### A table of films that contain silicon and their minimum direct gap, electron affinity and ionisation energy

The table below lists the minimum direct gap, electron affinity and ionisation energy of 16 films that contain silicon. All values were calculated with PBEsol in CP2K. Keep in mind that the structures were first relaxed with r2SCAN, and only then were the values calculated with another method.

```
crystal         crystal structure              film  minimum direct gap (eV)  electron affinity (eV)  ionisation energy (eV)
HfSi2C3(110)               Cmc2_1            14.9 Å                    0.405                   3.323                     3.7
HfSiC2(11-20)                 R3m             6.6 Å                    0.862                   2.989                     3.8
SiGe2(001)                   C2/c  16.2 Å, H-capped                    0.714                   3.307                     4.0
Si2GeSnC2(100)              I-4m2             3.5 Å                    0.447                   3.716                     4.1
SiSn(0001)                  P-6m2  13.9 Å, H-capped                    0.278                   4.059                     4.3
NbSi3C4(11-20)                R3m             6.3 Å                    0.272                   4.307                     4.6
CuSi2N3(110)               Cmc2_1             9.5 Å                    2.039                   2.577                     4.6
Si5Sn(11-20)                 P3m1   8.0 Å, H-capped                    1.158                   3.487                     4.6
Si3Ge2(001)                  C2/m   5.4 Å, H-capped                    2.177                   3.115                     5.3
Sr2HfSiO6(110)              Fm-3m             8.2 Å                    1.276                   4.037                     5.3
Si3Sn(11-20)                 P3m1   4.0 Å, H-capped                    3.136                   2.734                     5.5
Li2SiO3(110)               Cmc2_1             9.3 Å                    4.348                   1.422                     5.7
Ge2SiN4(010)               P2_1/m             6.0 Å                    1.385                   4.808                     6.2
SiO2(001)                    C2/c            10.3 Å                    1.933                   4.824                     6.8
ZnSi2SnO6(001)               C2/c             5.1 Å                    4.035                   2.821                     6.8
SiGeO4(001)               P-42_1m             5.6 Å                    3.108                   5.338                     8.2
```

Of all the crystals in the table, Li2SiO3(110) has the largest minimum direct gap, 4.348 eV, and NbSi3C4(11-20) has the smallest, 0.272 eV. As a general tendency, the ionisation energy is higher where the minimum direct gap is larger. Here is one case that does not fit: the minimum direct gap is 0.862 eV for HfSiC2(11-20) and 0.272 eV for NbSi3C4(11-20), while the ionisation energy is 3.8 eV for HfSiC2(11-20) and 4.6 eV for NbSi3C4(11-20), so HfSiC2(11-20) has the lower ionisation energy of the two. For Si3Sn(11-20), the minimum direct gap is 3.136 eV and the ionisation energy is 5.5 eV. For SiGeO4(001), the minimum direct gap is close at 3.108 eV, but the ionisation energy is clearly different at 8.2 eV. Averaged over the 5 crystals that contain oxygen, the minimum direct gap is 2.940 eV. Over all the others, it is 1.170 eV.